### Calculated volume per atom, maximum zone-centre phonon frequency without LO shift, longitudinal speed of sound and transverse speed of sound of crystals of space group Cm

We report here the volume per atom, maximum zone-centre phonon frequency without LO shift, longitudinal speed of sound and transverse speed of sound of 13 crystals of space group Cm. Each value comes from a Stillinger-Weber calculation run in LAMMPS 22 Jul 2025.

```json
[
  {"crystal": "Zn6Cd2SeS7", "volume per atom (Å³)": 21.44, "max. phonon at Γ, no LO shift (cm⁻¹)": 455.4, "longitudinal speed of sound (km/s)": 5.2, "transverse speed of sound (km/s)": 2.738},
  {"crystal": "ZnCdHgS3", "volume per atom (Å³)": 23.11, "max. phonon at Γ, no LO shift (cm⁻¹)": 437.5, "longitudinal speed of sound (km/s)": 4.3, "transverse speed of sound (km/s)": 2.172},
  {"crystal": "Cd6SeS5", "volume per atom (Å³)": 25.29, "max. phonon at Γ, no LO shift (cm⁻¹)": 377.9, "longitudinal speed of sound (km/s)": 4.7, "transverse speed of sound (km/s)": 2.816},
  {"crystal": "Cd5SeS4", "volume per atom (Å³)": 25.38, "max. phonon at Γ, no LO shift (cm⁻¹)": 377.6, "longitudinal speed of sound (km/s)": 4.7, "transverse speed of sound (km/s)": 2.793},
  {"crystal": "Cd2Hg6SeS7", "volume per atom (Å³)": 25.41, "max. phonon at Γ, no LO shift (cm⁻¹)": 365.6, "longitudinal speed of sound (km/s)": 3.8, "transverse speed of sound (km/s)": 1.956},
  {"crystal": "Zn3HgTe2SeS", "volume per atom (Å³)": 26.03, "max. phonon at Γ, no LO shift (cm⁻¹)": 403.5, "longitudinal speed of sound (km/s)": 4.1, "transverse speed of sound (km/s)": 2.061},
  {"crystal": "ZnCdHgSe3", "volume per atom (Å³)": 26.08, "max. phonon at Γ, no LO shift (cm⁻¹)": 308.9, "longitudinal speed of sound (km/s)": 3.7, "transverse speed of sound (km/s)": 1.969},
  {"crystal": "ZnCd3HgSe5", "volume per atom (Å³)": 26.71, "max. phonon at Γ, no LO shift (cm⁻¹)": 306.9, "longitudinal speed of sound (km/s)": 3.9, "transverse speed of sound (km/s)": 2.128},
  {"crystal": "Zn2Cd3TeSe4", "volume per atom (Å³)": 26.76, "max. phonon at Γ, no LO shift (cm⁻¹)": 314.4, "longitudinal speed of sound (km/s)": 4.1, "transverse speed of sound (km/s)": 2.277},
  {"crystal": "Hg4Se3S", "volume per atom (Å³)": 27.34, "max. phonon at Γ, no LO shift (cm⁻¹)": 331.3, "longitudinal speed of sound (km/s)": 3.2, "transverse speed of sound (km/s)": 1.568},
  {"crystal": "Cd6TeSe5", "volume per atom (Å³)": 28.66, "max. phonon at Γ, no LO shift (cm⁻¹)": 255.2, "longitudinal speed of sound (km/s)": 3.9, "transverse speed of sound (km/s)": 2.224},
  {"crystal": "Cd2Hg3Te3Se2", "volume per atom (Å³)": 31.32, "max. phonon at Γ, no LO shift (cm⁻¹)": 234.0, "longitudinal speed of sound (km/s)": 3.1, "transverse speed of sound (km/s)": 1.603},
  {"crystal": "ZnCdHgTe3", "volume per atom (Å³)": 31.90, "max. phonon at Γ, no LO shift (cm⁻¹)": 259.3, "longitudinal speed of sound (km/s)": 3.2, "transverse speed of sound (km/s)": 1.643}
]
```

The longitudinal speed of sound and the transverse speed of sound tend to rise together: a higher longitudinal speed of sound usually comes with a higher transverse speed of sound. An exception is found in Zn3HgTe2SeS and Cd6TeSe5. The longitudinal speed of sound is 4.1 km/s for Zn3HgTe2SeS and 3.9 km/s for Cd6TeSe5, so Zn3HgTe2SeS has the higher longitudinal speed of sound, while its transverse speed of sound, 2.061 km/s, is lower than that of Cd6TeSe5, 2.224 km/s. For ZnCdHgS3 2.172 km/s, ZnCdHgSe3 1.969 km/s, ZnCdHgTe3 1.643 km/s, where a single element is exchanged for heavier members of its group, each step lowers the transverse speed of sound. Crystals that contain mercury, of which there are 8, show a mean transverse speed of sound of 1.887 km/s, while the other crystals average 2.570 km/s.